In this exercise we work with 16 films that contain silicon, whose ionisation energy and minimum direct gap were computed at the RPBE level in VASP 6.6.1. Structural relaxation was not part of these runs: it had been done before with PBEsol.

```
crystal	crystal structure	film	ionisation energy (eV)	minimum direct gap (eV)
Ca4SiGe(101)	P4/mmm	16.4 Å	2.709	0.671
BaSiN2(001)	Cmce	11.3 Å	3.107	2.027
HfNiSi(110)	half-Heusler	4.0 Å	3.730	0.247
SiGe(010)	Imm2	12.9 Å, H-capped	4.350	0.704
Si3Ge(11-20)	R3m	7.8 Å, H-capped	4.641	1.249
WSiO4(110)	I4_1md	8.7 Å	4.646	0.402
Si5Ge(100)	I-4m2	7.8 Å, H-capped	4.664	1.243
SiGeSn(100)	Ima2	4.1 Å, H-capped	4.857	1.897
SiGeSn2(11-20)	R3m	4.3 Å, H-capped	4.864	2.020
SiC(10-10)	P6_3mc	10.7 Å, H-capped	4.952	2.591
ZnSiAs2(110)	I-42d	7.9 Å	4.982	0.876
Si3N4(0001)	P6_3/m	7.3 Å	5.668	1.926
ZrSiO4(100)	I-4m2	5.6 Å	5.688	3.340
Al4SiO8(001)	C2/m	22.1 Å	6.396	2.744
SiGeO4(001)	P2_1	14.0 Å	7.921	2.789
SiO2(0001)	P3_221	10.9 Å	8.245	3.960
```

- Reading down the column, SiO2(0001) has the largest minimum direct gap, 3.960 eV, and HfNiSi(110) the smallest, 0.247 eV.
- As a rule, though not without exceptions, a larger minimum direct gap goes together with a higher ionisation energy in this table.
- Against the tendency, BaSiN2(001) combines a larger minimum direct gap than ZnSiAs2(110) (2.027 eV against 0.876 eV) with an ionisation energy that is lower (3.107 eV against 4.982 eV).
- Among the crystals, 5 contain oxygen. Their mean minimum direct gap is 2.647 eV, while that of the others is 1.405 eV.